**Calculated volume per atom, longitudinal speed of sound and bulk modulus, crystals of three elements**

The volume per atom, longitudinal speed of sound and bulk modulus given here for 11 crystals of three elements came from PBE calculations run in VASP 6.6.1.

```
crystal,structure,volume per atom (Å³),longitudinal speed of sound (km/s),bulk modulus (GPa)
YPO4,I4_1/amd,12.23,7.2,132.0
Zr2HfN3,I4/mmm,11.99,7.0,255.4
Hf3NbN4,Pm-3m,11.44,6.2,278.8
Li8Se3S,Pm-3m,17.37,5.3,35.4
MoPbO3,cubic perovskite,13.02,5.3,187.1
Nb6AuPt,Pm-3,17.65,5.2,195.7
GaInP2,P3m1,23.62,5.2,65.3
NiPtW2,Pmmm,14.59,4.8,275.9
Mg3SbAs,C2/m,24.23,4.4,45.7
PbSnS2,R-3m,26.05,3.9,52.8
Pb2TeS,R-3m,31.01,3.2,44.9
```

The highest longitudinal speed of sound in the table belonged to YPO4 (7.2 km/s), the lowest to Pb2TeS (3.2 km/s). In most pairs of crystals, the one with the higher longitudinal speed of sound had the smaller volume per atom.

YPO4 and Hf3NbN4 did not fit this. The longitudinal speed of sound of YPO4 was higher (7.2 km/s against 6.2 km/s), but its volume per atom, 12.23 Å³, was larger than the 11.44 Å³ of Hf3NbN4. Of the crystals in the table, 3 contain lead. Their mean longitudinal speed of sound was 4.1 km/s, against 5.7 km/s for the others.